## Values of defect formation energy and outward shift of the neighbours for silicon vacancies in crystals that contain silicon

Listed here are 11 silicon vacancies in crystals that contain silicon together with their defect formation energy and outward shift of the neighbours. All values were obtained from PET-OMAD-S calculations carried out in UPET.

```
crystal	crystal structure	defect	defect formation energy (eV)	mean outward shift of neighbours (Å)
Si7C	P-43m	Si vacancy (next to 1 C), cell of 31 atoms	2.20	0.348
W2Mo2Si7Ge	Pm	Si vacancy (site 1 of 7), cell of 23 atoms	2.12	-0.012
Si4GeC3	Cm	Si vacancy (site 1 of 4), cell of 31 atoms	0.51	-0.009
SrSi2	P4_132	Si vacancy, cell of 23 atoms	0.33	-0.115
Ta2Si	I4/mcm	Si vacancy, cell of 23 atoms	3.27	-0.052
SiC	P3m1	Si vacancy (site 1 of 5), cell of 39 atoms	7.10	0.201
TiSiC2	P6_3mc	Si vacancy, cell of 31 atoms	4.86	0.615
ZrCuSiP	P4/nmm	Si vacancy, cell of 31 atoms	2.18	0.003
PdPtSi2	P2_1/m	Si vacancy (site 1 of 2), cell of 31 atoms	1.09	0.007
TiMoSi2	Pmn2_1	Si vacancy (next to 3 Mo, 2 Si and 4 Ti), cell of 31 atoms	2.15	-0.042
CaSi2	R-3m	Si vacancy (site 1 of 2), cell of 23 atoms	0.44	-0.443
```

Values of the outward shift of the neighbours extend from 0.615 Å in the case of the Si vacancy in TiSiC2 to −0.443 Å in the case of the Si vacancy in CaSi2. A larger outward shift of the neighbours tends to go with a higher defect formation energy, although the relation is not strict. The tendency does not hold for the Si vacancy in PdPtSi2 and the Si vacancy in Ta2Si: the Si vacancy in PdPtSi2 has the larger outward shift of the neighbours of the two, 0.007 Å against −0.052 Å, but its defect formation energy, 1.09 eV, is lower than that of the Si vacancy in Ta2Si, 3.27 eV. For the 4 crystals that contain carbon, the mean outward shift of the neighbours comes to 0.289 Å, whereas the other crystals average −0.093 Å. Only neutral defects are treated, and the energies assume exchange of atoms with the pure elements.